This exercise uses calculated data for 10 crystals of space group R-3m that contain nickel. The table gives degree of spin polarisation near the Fermi level, maximum atomic spin moment and density of states near the Fermi level, obtained with PBEsol in FLEUR. Note on the mass column: it comes from the formula alone, not from the calculations.

| crystal | degree of spin polarisation (%) | mean atomic mass (u) | max. spin moment of an atom (μB) | DOS within 0.2 eV of the Fermi level (states/eV per atom) |
|---|---|---|---|---|
| Mn2Ni4HgSi | 15.1 | 71.67 | 3.2 | 0.63 |
| Mn2GaNi4Pb | 15.7 | 77.70 | 3.4 | 0.58 |
| Mn2CdNi4Si | 16.7 | 60.64 | 3.2 | 0.63 |
| MgMn2Ni4Si | 22.9 | 49.63 | 3.2 | 0.65 |
| Mn2Ni4AuSi | 26.7 | 71.21 | 3.2 | 0.71 |
| FeNi2Pt | 62.7 | 92.08 | 2.7 | 1.04 |
| Fe3Ni2 | 62.8 | 56.98 | 2.6 | 1.15 |
| CoNi2Cu2 | 63.4 | 60.68 | 1.7 | 0.96 |
| CoNi3 | 73.0 | 58.75 | 1.7 | 1.22 |
| NaNiO2 | 99.7 | 28.42 | 0.8 | 0.55 |

Compare any two crystals in the table. In most cases, the one with the higher degree of spin polarisation near the Fermi level has the smaller maximum atomic spin moment. An exception to the trend: Mn2GaNi4Pb has a higher degree of spin polarisation near the Fermi level than Mn2Ni4HgSi (15.7 % against 15.1 %), but a larger maximum atomic spin moment (3.4 μB against 3.2 μB). Of all the crystals, NaNiO2 has the highest degree of spin polarisation near the Fermi level, with 99.7 %. At the other end stands Mn2Ni4HgSi, with 15.1 %.